Below are the shear modulus, formation energy and elastic constant C13 of 13 crystals of space group R3m. All values were calculated with MACE-MPA-0 using MACE.

```
crystal      shear modulus (GPa)  formation energy (eV/atom)  C13 (GPa)
HfTa2MoC4                    200                      -0.569        230
ZrHf2SnO8                     97                      -3.088        205
CoNi2Pd                       91                       0.085        114
VCoNiSi3                      63                      -0.383        119
ZrVC2                         52                      -0.097        128
ZnGaIn3CdO8                   49                      -1.669         88
TiTaNb2C3                     44                      -0.623        150
MgMnSeS                       34                      -0.880         48
In5AsP4                       27                      -0.231         41
AlGa7As6N2                    26                      -0.234         46
Al2In5Sb7                     18                      -0.119         24
MgGeSeC                       13                       0.265         25
NaAuBrCl                       4                      -0.928         11
```

The elastic constant C13 ranges from 11 GPa for NaAuBrCl up to 230 GPa for HfTa2MoC4. On the whole, the elastic constant C13 follows the shear modulus upward, although some crystals may not fit the trend. Compare CoNi2Pd with TiTaNb2C3. The shear modulus is higher for CoNi2Pd (91 GPa against 44 GPa), but the elastic constant C13 of CoNi2Pd is lower (114 GPa against 150 GPa).